Crystals of space group Pnma: band gap and mean nearest-neighbour distance

The table below lists the band gap and mean nearest-neighbour distance of 15 crystals of space group Pnma, calculated with PBE in Quantum ESPRESSO. The mean atomic mass is not a result of the calculations but follows directly from the formula.

| crystal | band gap (eV) | mean nearest-neighbour distance (Å) | mean atomic mass (u) |
|---|---|---|---|
| Pd2Ge | 0.0 | 2.49 | 95 |
| Pt2Ge | 0.0 | 2.48 | 154 |
| Ba2Sn | 0.0 | 3.54 | 131 |
| PtSi | 0.0 | 2.44 | 112 |
| FeB | 0.0 | 1.96 | 33 |
| PdSi | 0.0 | 2.46 | 67 |
| NbMnP | 0.0 | 2.39 | 60 |
| CuAsS | 0.0 | 2.30 | 57 |
| Ni2Ge | 0.0 | 2.39 | 63 |
| CuBiS2 | 0.5 | 2.39 | 84 |
| In2SiO5 | 2.1 | 1.80 | 42 |
| LiMnPO4 | 2.2 | 1.72 | 22 |
| NaTaO3 | 2.7 | 2.09 | 50 |
| SrH2 | 3.1 | 2.48 | 30 |
| LaScO3 | 4.0 | 2.17 | 46 |

- Where the mean nearest-neighbour distance is larger, the mean atomic mass is mostly higher as well.
- For SrH2 (mean nearest-neighbour distance 2.48 Å, mean atomic mass 30 u) and CuAsS (mean nearest-neighbour distance 2.30 Å, mean atomic mass 57 u), the tendency fails: the larger mean nearest-neighbour distance belongs to SrH2, yet its mean atomic mass is lower.
- The mean nearest-neighbour distance ranges from 1.72 Å for LiMnPO4 to 3.54 Å for Ba2Sn.